Listed below are the band gap and shortest interatomic distance of 6 crystals that contain oxygen. The numbers come from calculations with PBEsol as the method and the unnamed code as the code.

| crystal | structure | band gap (eV) | shortest distance (Å) |
|---|---|---|---|
| BaZrO3 | I4/mcm | 3.3 | 2.095 |
| TaAgO3 | R-3c | 1.8 | 1.990 |
| Ti2O3 | P2_1/m | 0.0 | 1.927 |
| La2CuO4 | Cmce | 0.0 | 1.898 |
| Ta2O5 | Pmmn | 2.3 | 1.881 |
| Nb2O5 | C2/c | 2.6 | 1.804 |

Sorting by shortest interatomic distance does not put the band gap values into any recognisable order. Measured band gaps are usually larger than those calculated with PBEsol.